Calculated minimum direct gaps for crystals that contain oxygen

Values of minimum direct gaps for 9 crystals that contain oxygen follow. They were calculated with LDA in GPAW 26.7.0. Before these calculations, each structure was relaxed with r2SCAN. The mean atomic mass requires no calculation, only the formula.

```
crystal,minimum direct gap (eV),mean atomic mass (u)
VCu3O4 (I-42m),0.3,38.2
KCdGeO3F (P-6m2),0.8,41.6
Ba2HfTiO6 (P4/mmm),1.9,59.7
SrZrAl2O6 (P4/mmm),2.3,32.9
ScNbPb2O6 (Amm2),2.7,64.8
NaNbO3 (R3c),2.9,32.8
SnSiO4 (I-4),3.4,35.1
BaHfP2O8 (P-3m1),4.4,42.1
ZrO2 (C2/m),4.5,41.1
```

The mean atomic mass does not follow the minimum direct gap in any clear way here. The largest minimum direct gap belongs to ZrO2, at 4.5 eV. The smallest minimum direct gap belongs to VCu3O4, at 0.3 eV.